This table holds 11 lithium vacancies. Each row gives the maximum gap near the Fermi level, maximum atomic spin moment and maximum shift of a host atom, calculated with PBE in VASP.

```json
[
  {"crystal": "LiH2N", "crystal structure": "I-4", "defect": "Li vacancy (4-fold site), cell of 31 atoms", "max. gap near the Fermi level (eV)": 3.1, "max. spin moment of an atom (μB)": 0.157, "max. shift of a host atom (Å)": 0.483},
  {"crystal": "Li2HgI4", "crystal structure": "P-42m", "defect": "Li vacancy, cell of 27 atoms", "max. gap near the Fermi level (eV)": 1.5, "max. spin moment of an atom (μB)": 0.127, "max. shift of a host atom (Å)": 0.287},
  {"crystal": "Li2TaNbO6", "crystal structure": "Amm2", "defect": "Li vacancy, cell of 29 atoms", "max. gap near the Fermi level (eV)": 3.4, "max. spin moment of an atom (μB)": 0.164, "max. shift of a host atom (Å)": 0.269},
  {"crystal": "LiC", "crystal structure": "Immm", "defect": "Li vacancy, cell of 31 atoms", "max. gap near the Fermi level (eV)": 3.3, "max. spin moment of an atom (μB)": 0.080, "max. shift of a host atom (Å)": 0.243},
  {"crystal": "Li3PO4", "crystal structure": "Pmn2_1", "defect": "Li vacancy (site 1 of 2), cell of 31 atoms", "max. gap near the Fermi level (eV)": 5.9, "max. spin moment of an atom (μB)": 0.119, "max. shift of a host atom (Å)": 0.203},
  {"crystal": "Li2CO3", "crystal structure": "C2/c", "defect": "Li vacancy, cell of 35 atoms", "max. gap near the Fermi level (eV)": 5.1, "max. spin moment of an atom (μB)": 0.126, "max. shift of a host atom (Å)": 0.195},
  {"crystal": "RbLi6BiO6", "crystal structure": "R-3m", "defect": "Li vacancy, cell of 27 atoms", "max. gap near the Fermi level (eV)": 2.9, "max. spin moment of an atom (μB)": 0.106, "max. shift of a host atom (Å)": 0.183},
  {"crystal": "LiNbO3", "crystal structure": "R3c", "defect": "Li vacancy, cell of 39 atoms", "max. gap near the Fermi level (eV)": 3.3, "max. spin moment of an atom (μB)": 0.091, "max. shift of a host atom (Å)": 0.151},
  {"crystal": "Li2HfF6", "crystal structure": "P-31m", "defect": "Li vacancy, cell of 26 atoms", "max. gap near the Fermi level (eV)": 7.5, "max. spin moment of an atom (μB)": 0.080, "max. shift of a host atom (Å)": 0.140},
  {"crystal": "KLiHfN2", "crystal structure": "P-4m2", "defect": "Li vacancy, cell of 29 atoms", "max. gap near the Fermi level (eV)": 1.7, "max. spin moment of an atom (μB)": 0.078, "max. shift of a host atom (Å)": 0.112},
  {"crystal": "LiF", "crystal structure": "I4/mmm", "defect": "Li vacancy, +0.5% biaxial strain in the (001) plane, cell of 31 atoms", "max. gap near the Fermi level (eV)": 8.9, "max. spin moment of an atom (μB)": 0.081, "max. shift of a host atom (Å)": 0.101}
]
```

As a rule, a larger maximum atomic spin moment comes with a larger maximum shift of a host atom. The rule is a tendency, not a law. An exception is the Li vacancy in RbLi6BiO6 against the Li vacancy in LiC: the Li vacancy in RbLi6BiO6 has the larger maximum atomic spin moment of the two (0.106 μB against 0.080 μB), yet its maximum shift of a host atom of 0.183 Å is smaller than that of the Li vacancy in LiC (0.243 Å).